The Debye temperature, mean nearest-neighbour distance and longitudinal speed of sound given here for 14 crystals of space group P4/mmm were calculated, with PET-OMat-S as the method and UPET 0.3.1 as the code.

\begin{tabular}{lrrr}
\hline
crystal & elastic Debye temperature (K) & mean nearest-neighbour distance (Å) & longitudinal speed of sound (km/s) \\
\hline
CsSnI2Br & 125.50 & 3.3020 & 2.579 \\
Pb4Te3Se & 155.95 & 3.1919 & 2.762 \\
TiTa2Mo3 & 209.75 & 2.7757 & 4.501 \\
CoCuW2 & 325.03 & 2.6461 & 4.726 \\
Ca2Mn2N & 342.71 & 2.3942 & 4.749 \\
NiCu2Ru & 338.29 & 2.5437 & 4.923 \\
Ti2CuIr & 321.44 & 2.6700 & 4.944 \\
FeNiIr2 & 393.63 & 2.6121 & 5.007 \\
TaVCo2 & 348.34 & 2.5073 & 5.015 \\
CdCoO2 & 390.17 & 2.2904 & 5.467 \\
CoNi2Pd & 423.63 & 2.4940 & 5.533 \\
TaAl2Ru3 & 449.17 & 2.6416 & 5.916 \\
TaNbC2 & 576.58 & 2.2450 & 6.921 \\
MoTe2O9 & 692.11 & 1.9069 & 8.160 \\
\hline
\end{tabular}

As a rule, the mean nearest-neighbour distance tends to be smaller where the Debye temperature is higher. Against the tendency, the mean nearest-neighbour distance of TaAl2Ru3 is larger than that of Ca2Mn2N (2.6416 Å against 2.3942 Å), even though TaAl2Ru3 has the higher Debye temperature (449.17 K against 342.71 K). CsSnI2Br has the largest mean nearest-neighbour distance in the table, 3.3020 Å, and MoTe2O9 the smallest, 1.9069 Å.